Here we list 11 crystals that contain platinum together with their elastic constant C12 and Young's modulus. The values are results of EAM calculations that we run in LAMMPS 22 Jul 2025.

```
crystal    structure  C12 (GPa)  Young's modulus (GPa)
Fe3Pd3Pt2      P-4m2        197                 162.20
Zr2CuPt       P4/mmm        113                 104.07
TiPdPt2         P4mm        137                 123.88
Co3NiPt         P3m1        191                  91.05
Fe3CoPt2        P3m1        173                 124.20
CoNiCuPt        P4mm        107                 152.53
TiCu4Pt        F-43m        129                 176.11
FeCo6Pt       P4/mmm        151                 137.41
CoCuPt          P3m1        144                 136.71
TiAlPt4        F-43m        143                 105.67
FeNi6Pt        Fm-3m        171                 195.10
```

The table places Fe3Pd3Pt2 at one end of the elastic constant C12 range, with 197 GPa, and CoNiCuPt at the other, with 107 GPa. In this table, elastic constant C12 and Young's modulus show no clear relation. Averaging the elastic constant C12 gives 123 GPa over the 4 crystals that contain copper and 166 GPa over the others. A nearly equal elastic constant C12 (173 GPa for Fe3CoPt2, 171 GPa for FeNi6Pt) does not bring a similar Young's modulus here, since the values are 124.20 GPa and 195.10 GPa.